Calculated surface energy, minimum direct gap and electron affinity for films with (0001) faces

In this section we compare 8 films with (0001) faces. With LDA in GPAW, we calculate their surface energy, minimum direct gap and electron affinity, which the table lists.

```
crystal	crystal structure	film	surface energy (J/m²)	minimum direct gap (eV)	electron affinity (eV)
K3P(0001)	P6_3/mmc	4.9 Å	0.263	0.491	2.0
Ag3AuS2(0001)	R32	11.0 Å	0.920	0.729	5.1
Te(0001)	P3_121	6.0 Å	0.293	0.968	5.0
Si3N4(0001)	P6_3/m	4.3 Å	3.244	1.386	4.8
In2O3(0001)	R-3c	7.2 Å	1.341	1.653	5.2
GeO2(0001)	P3_221	9.4 Å	1.105	3.013	5.4
MgSnO3(0001)	R-3	13.9 Å	1.122	3.168	3.2
Al2O3(0001)	R-3c	10.8 Å	2.068	4.763	1.9
```

As a rule, the table shows a larger minimum direct gap for crystals whose surface energy is higher. Si3N4(0001) does not follow this trend. Its surface energy is higher than that of MgSnO3(0001) (3.244 J/m² against 1.122 J/m²), but its minimum direct gap is smaller (1.386 eV against 3.168 eV).